Calculated values of volume per atom and effective hole mass across crystals of space group I-42d

The table that follows reports the volume per atom and effective hole mass of 8 crystals of space group I-42d, each calculated with rSCAN in VASP 6.6.1.

```
crystal  volume per atom (Å³)  hole mass (mₑ)
LiInTe2                33.401            0.41
LiAlTe2                30.159            0.46
LiGaTe2                30.088            0.38
CaPbP2                 29.413            0.52
MgPbP2                 26.378            0.21
LiGaSe2                23.300            0.49
MgSiP2                 20.718            0.37
SiO2                   14.874            3.37
```

Among these crystals, LiInTe2 has the largest volume per atom at 33.401 Å³, while SiO2 has the smallest at 14.874 Å³. Within this table, the effective hole mass and the volume per atom show no clear relation to each other. For the 3 crystals that contain tellurium, the mean volume per atom comes to 31.216 Å³, against 22.937 Å³ for all others. Along LiAlTe2 30.159 Å³, LiGaTe2 30.088 Å³, LiInTe2 33.401 Å³, in which only one element changes down its group, the volume per atom follows no steady trend.